# Calculated density, formation energy and volume per atom of crystals of space group R3m that contain carbon

The density, formation energy and volume per atom shown here for 7 crystals of space group R3m that contain carbon are calculated values. VASP 6.6.1 was used, with PBE as the method. The mean atomic mass is not a calculated result but follows from the formula.

```json
[
  {"crystal": "VAlSiC", "mean atomic mass (u)": 30, "density (g/cm³)": 4.09, "formation energy (eV/atom)": -0.199, "volume per atom (Å³)": 11.965},
  {"crystal": "Ti3C2", "mean atomic mass (u)": 34, "density (g/cm³)": 4.57, "formation energy (eV/atom)": -0.755, "volume per atom (Å³)": 12.191},
  {"crystal": "NbAlSiC", "mean atomic mass (u)": 40, "density (g/cm³)": 4.96, "formation energy (eV/atom)": -0.217, "volume per atom (Å³)": 13.377},
  {"crystal": "SiSn3C", "mean atomic mass (u)": 79, "density (g/cm³)": 5.49, "formation energy (eV/atom)": 0.545, "volume per atom (Å³)": 23.985},
  {"crystal": "TaAlSiC", "mean atomic mass (u)": 62, "density (g/cm³)": 7.73, "formation energy (eV/atom)": -0.200, "volume per atom (Å³)": 13.322},
  {"crystal": "TaVMo2C4", "mean atomic mass (u)": 59, "density (g/cm³)": 9.50, "formation energy (eV/atom)": -0.223, "volume per atom (Å³)": 10.314},
  {"crystal": "Ta3VCrC5", "mean atomic mass (u)": 71, "density (g/cm³)": 11.34, "formation energy (eV/atom)": -0.428, "volume per atom (Å³)": 10.340}
]
```

When the crystals are compared by mean atomic mass, those with the higher values are mostly found to have a higher density too. This does not hold for every pair. SiSn3C has a higher mean atomic mass than TaVMo2C4 (79 u against 59 u), but a lower density (5.49 g/cm³ against 9.50 g/cm³). Why SiSn3C is the less dense of the two, despite its heavier atoms, is explained by the room they occupy. Its volume per atom is 23.985 Å³, compared with 10.314 Å³ for TaVMo2C4. Density is mean atomic mass over volume per atom, so the volume difference decides the result. For Ta3VCrC5, a density of 11.34 g/cm³ is calculated, which is the highest in the table. The lowest density is that of VAlSiC, 4.09 g/cm³. Averaged over the 3 crystals that contain tantalum, the density is 9.52 g/cm³. For the remaining crystals, the average is 4.78 g/cm³.